For 6 crystals with the rock-salt structure that contain hydrogen, the table gives the mean nearest-neighbour distance and elastic constant C11 as calculated with PET-OMAD-S in UPET. Unlike the other columns, the mean atomic mass is not calculated but taken from the formula.

```
crystal  mean nearest-neighbour distance (Å)  C11 (GPa)  mean atomic mass (u)
CsH                                   3.1266         24                 66.96
RbH                                   2.9666         31                 43.24
KH                                    2.8032         31                 20.05
NaH                                   2.3978         45                 12.00
LiH                                   1.9831         87                  3.97
NiH                                   1.8350        353                 29.85
```

NiH has the highest elastic constant C11 in the table, 353 GPa, and CsH the lowest, 24 GPa. On the whole, the elastic constant C11 is lower where the mean nearest-neighbour distance is larger.